Crystals of space group Pnma that contain oxygen: computed net spin moment per atom, band gap and mean nearest-neighbour distance

This entry collects net spin moment per atom, band gap and mean nearest-neighbour distance of 9 crystals of space group Pnma that contain oxygen, each obtained with PBE in VASP.

| crystal | net moment per atom (μB) | band gap (eV) | mean nearest-neighbour distance (Å) |
|---|---|---|---|
| LaVO3 | 0.400 | 0.000 | 2.0924 |
| LaFeO3 | 0.657 | 0.000 | 2.0716 |
| BiFeO3 | 0.763 | 0.000 | 2.0499 |
| V2O3 | 0.632 | 0.000 | 2.0097 |
| MgRuO3 | 0.024 | 0.000 | 1.9924 |
| CdCoO3 | 0.269 | 0.000 | 1.9830 |
| MnO2 | 0.000 | 0.802 | 1.8903 |
| LiVAsO5 | 0.125 | 0.380 | 1.7423 |
| LiFePO4 | 0.571 | 0.340 | 1.7046 |

Crystals with a larger mean nearest-neighbour distance mostly have a smaller band gap, though not without exception. MnO2 and LiFePO4 go against this tendency: MnO2 has the larger mean nearest-neighbour distance (1.8903 Å against 1.7046 Å), yet its band gap is larger (0.802 eV against 0.340 eV). With PBE, calculated band gaps usually fall short of measured ones.